## Calculated gap between filled and empty levels and substitution energy for selenium-doped crystals that contain oxygen

This file holds gap between filled and empty levels and substitution energy for 12 selenium-doped crystals that contain oxygen. The values come from PBEsol calculations run in the unnamed plane-wave code.

| crystal | crystal structure | defect | gap between filled and empty levels (eV) | substitution energy (eV) |
|---|---|---|---|---|
| Sr2CrClO4 | Pbcm | Se-doped, cell of 32 atoms | 0.000 | 2.3 |
| Ac2BrClO2 | P4mm | Se-doped, cell of 24 atoms | 0.025 | 3.1 |
| BaScIO2 | Cmcm | Se-doped, cell of 30 atoms | 0.060 | 2.3 |
| V2O5 | Pmmn | Se-doped, cell of 28 atoms | 0.889 | 3.1 |
| LiNbO2 | P6_3/mmc | Se-doped, cell of 32 atoms | 1.505 | 5.1 |
| MgV2O6 | C2/m | Se-doped, cell of 54 atoms | 1.541 | 4.0 |
| Ca2Ga2O5 | Ima2 | Se-doped, cell of 36 atoms | 1.928 | 4.9 |
| Sc2O3 | C2/m | Se-doped, cell of 45 atoms | 2.494 | 5.5 |
| LiNbO3 | R-3 | Se-doped, cell of 40 atoms | 2.510 | 4.3 |
| Na3InP2O8 | C2/m | Se-doped, cell of 42 atoms | 2.956 | 4.0 |
| MgSiO3 | Pnma | Se-doped, cell of 40 atoms | 3.700 | 8.2 |
| Ca2SiO4 | I4/mmm | Se-doped, cell of 35 atoms | 3.838 | 7.5 |

Sorting by substitution energy roughly sorts by gap between filled and empty levels too. Crystals with a higher substitution energy mostly have a larger gap between filled and empty levels. One exception is Se-doped LiNbO2. It has a higher substitution energy than Se-doped Na3InP2O8 (5.1 eV against 4.0 eV), but its gap between filled and empty levels is smaller (1.505 eV against 2.956 eV). Se-doped Ca2SiO4 has the largest gap between filled and empty levels in the table, 3.838 eV. Se-doped Sr2CrClO4 has the smallest gap between filled and empty levels, 0.000 eV. The defects are neutral. Their energies are for atoms exchanged with the pure elements.